**Computed electron affinity and ionisation energy for a set of films that contain yttrium**

This entry collects electron affinity and ionisation energy for 12 films that contain yttrium. The values come from HSE06@PBE calculations carried out in GPAW 26.7.0. Structural relaxation was carried out separately, with PBEsol, before these values were calculated.

```
crystal        crystal structure                    film  electron affinity (eV)  ionisation energy (eV)
YGaO3(001)                  C2/m                  12.0 Å                     4.3                     7.8
YAgTe2(100)              P-42_1m                   3.5 Å                     3.6                     5.5
YTaO4(100)                  P2_1                   5.1 Å                     3.2                     7.9
LiYS2(11-20)                R-3m                   5.8 Å                     2.6                     5.1
Y2TeO6(10-11)                R-3                  19.5 Å                     2.6                     7.3
LaYS3(11-20)                P3m1                   9.0 Å                     2.1                     5.4
YAl2N3(110)               Cmc2_1                   5.0 Å                     1.5                     4.2
LuYO3(11-20)                P3m1                   7.2 Å                     1.5                     5.8
Y2HfSiO7(010)                 Cm                   4.6 Å                     1.3                     6.1
KYF4(11-20)                 R-3m                   5.9 Å                     1.3                     9.6
YOF(0001)                   R-3m                  18.8 Å                     1.2                     7.6
LaYO3(010)                     –  8 Å, La at the surface                     1.1                     5.4
```

Of the crystals listed, KYF4(11-20) has the highest ionisation energy (9.6 eV) and YAl2N3(110) the lowest (4.2 eV). In this table there is no clear relation between the ionisation energy and the electron affinity.